## Exercise: comparing band gap, ionisation energy and electron affinity across films with (100) faces

The following table collects the band gap, ionisation energy and electron affinity for 10 films with (100) faces. Every entry comes from a calculation with r2SCAN in the unnamed code. The atomic positions and cell shapes were taken from a relaxation with PBEsol.

| crystal | crystal structure | film | band gap (eV) | ionisation energy (eV) | electron affinity (eV) |
|---|---|---|---|---|---|
| PdRuGe2(100) | P2_1 | 4.8 Å | 0.170 | 4.726 | 4.6 |
| Si2GeC(100) | Pmn2_1 | 10.1 Å | 0.384 | 5.077 | 4.7 |
| Sr2ZrHfO6(100) | I4/m | 11.5 Å | 4.461 | 6.221 | 1.8 |
| HfTiO4(100) | C2/m | 18.1 Å | 3.842 | 7.432 | 3.6 |
| Al5As2P3(100) | Imm2 | 5.9 Å | 0.558 | 5.690 | 5.1 |
| RuWO4(100) | P-42_1m | 9.5 Å | 0.218 | 5.797 | 5.6 |
| ZrSe2(100) | P2_1/c | 19.2 Å | 0.529 | 5.810 | 5.3 |
| SiGe(100) | C2/c | 9.6 Å, H-capped | 1.329 | 4.786 | 3.5 |
| Zn5Te2S3(100) | C2 | 17.8 Å | 1.606 | 5.674 | 4.1 |
| HfSiO4(100) | Pmn2_1 | 7.5 Å | 4.037 | 6.454 | 2.4 |

Now compare band gap with electron affinity. On the whole, the crystals with a larger band gap are the ones whose electron affinity is smaller. A departure from this is found for ZrSe2(100) and PdRuGe2(100). Although the band gap of ZrSe2(100) is larger (0.529 eV versus 0.170 eV), its electron affinity is larger (5.3 eV versus 4.6 eV). Splitting the table helps here. The 3 crystals that contain hafnium average 2.6 eV in electron affinity, while the rest average 4.7 eV. The electron affinity ranges from 1.8 eV for Sr2ZrHfO6(100) up to 5.6 eV for RuWO4(100).